# The band gap and formation energy of crystals that contain cadmium

The following table contains the band gap and formation energy of 10 crystals that contain cadmium. None of the values are measured. They were obtained from calculations with PBE in CP2K 2026.2. Unlike the other columns, the mean atomic mass is not calculated but is fixed by the chemical formula.

```
crystal,structure,mean atomic mass (u),band gap (eV),formation energy (eV/atom)
Ca8ZnCdO10,R-3m,32.92,2.593,-2.5801
ZnCdSnO4,Pmc2_1,51.50,0.424,-1.2829
Sr2CdP2,Ibam,69.92,0.991,-0.8724
Zn3CdS4,P-43m,54.60,1.637,-0.7549
MgCd7Se8,P3m1,90.18,0.630,-0.7278
Zn3Cd3Se2S4,P3m1,68.30,0.665,-0.6968
ZnCdSe2,P-4m2,83.93,0.668,-0.6673
Cd2PbO4,I4/mmm,70.86,0.000,-0.5987
MgZn3Cd8Pd2Pt2,Fmm2,107.67,0.000,-0.1898
In2Cd3Pt3,Pmm2,144.01,0.000,-0.1452
```

A higher formation energy usually goes together with a smaller band gap in this table. Not every pair follows this rule. With -0.6673 eV/atom against -1.2829 eV/atom, ZnCdSe2 has a higher formation energy than ZnCdSnO4, but its band gap is larger: 0.668 eV compared with 0.424 eV.